Here we compare degree of spin polarisation near the Fermi level and mean nearest-neighbour distance for 7 crystals of two elements. The values come from calculations with r2SCAN+rVV10, run in VASP 6.6.1.

```
crystal   structure  degree of spin polarisation (%)  mean nearest-neighbour distance (Å)
MnPd3    Cu3Au type                            33.86                                 2.75
FePd3    Cu3Au type                            50.82                                 2.72
MnFe3    Cu3Au type                            53.54                                 2.62
FeNi3          R-3m                            70.38                                 2.47
FeS       rock salt                            91.40                                 2.49
CoO       rock salt                            99.25                                 2.10
VO2        fluorite                            99.99                                 2.04
```

Compare the two ends. VO2 shows the highest degree of spin polarisation near the Fermi level, 99.99 %. MnPd3 shows the lowest degree of spin polarisation near the Fermi level, 33.86 %. Look at degree of spin polarisation near the Fermi level and mean nearest-neighbour distance side by side. A higher degree of spin polarisation near the Fermi level usually comes with a smaller mean nearest-neighbour distance. One exception is FeS compared with FeNi3. The degree of spin polarisation near the Fermi level of FeS is higher (91.40 % against 70.38 %). Its mean nearest-neighbour distance, 2.49 Å, is still larger than the 2.47 Å of FeNi3.